## Maximum gap near the Fermi level and maximum atomic spin moment computed for point defects in crystals that contain oxygen

The table lists the maximum gap near the Fermi level and maximum atomic spin moment of 9 point defects in crystals that contain oxygen. All values were calculated with r2SCAN in VASP. The atomic positions and cell shapes had been optimised with PBEsol in advance.

| crystal | crystal structure | defect | max. gap near the Fermi level (eV) | max. spin moment of an atom (μB) |
|---|---|---|---|---|
| SiO2 | P4_32_12 | 12.5% B | 5.877 | 0.223 |
| GdTaO4 | C2/c | F-doped, cell of 24 atoms | 4.176 | 6.724 |
| ScAl3O6 | R3 | Ge-doped, cell of 40 atoms | 3.185 | 0.348 |
| YNbO4 | P2_1 | Hf-doped, cell of 24 atoms | 2.799 | 0.240 |
| BaSrTiO4 | I4mm | Ba vacancy, cell of 34 atoms | 2.318 | 0.160 |
| Ni2SiO4 | spinel | 25% Ga | 1.812 | 1.626 |
| ZrTiO4 | Cm | 25% V | 1.617 | 0.982 |
| Li2TiSiO5 | P4/nmm | Bi-doped, cell of 36 atoms | 1.474 | 0.219 |
| SrTiO3 | cubic perovskite | P-doped, cell of 40 atoms | 0.685 | 0.330 |

Of the crystals listed, SiO2 with 12.5% B has the largest maximum gap near the Fermi level, at 5.877 eV. The smallest maximum gap near the Fermi level belongs to P-doped SrTiO3, at 0.685 eV. The maximum atomic spin moment varies without a clear dependence on the maximum gap near the Fermi level. Crystals that contain titanium number 4 in this table. Their mean maximum gap near the Fermi level is 1.524 eV, compared with 3.570 eV for the others.